Computed formation energy, Young's modulus and volume per atom of crystals that contain iridium

Calculations with PBEsol in VASP 6.6.1 supply the formation energy, Young's modulus and volume per atom of 7 crystals that contain iridium, and the table collects the results.

\begin{tabular}{lrrrr}
\hline
crystal & structure & formation energy (eV/atom) & Young's modulus (GPa) & volume per atom (Å³) \\
\hline
PdIr & Pmmm & 0.052 & 341.7 & 14.253 \\
AlCuIr & half-Heusler & 0.050 & 25.7 & 14.907 \\
TaCoIrRu & Pmmm & -0.395 & 416.1 & 13.588 \\
HfIr2 & cubic Laves & -0.664 & 362.4 & 16.341 \\
Al3CoIr2 & P-3m1 & -0.836 & 272.6 & 12.784 \\
ZrIr2MoSi2 & Pmc2\_1 & -0.892 & 301.4 & 14.846 \\
IrRuO4 & P-42\_1m & -1.036 & 272.8 & 10.443 \\
\hline
\end{tabular}

The Young's modulus does not appear to follow the formation energy in any clear way for these crystals. TaCoIrRu stands out with a Young's modulus of 416.1 GPa, the highest in the table, while the Young's modulus of AlCuIr, at 25.7 GPa, is the lowest.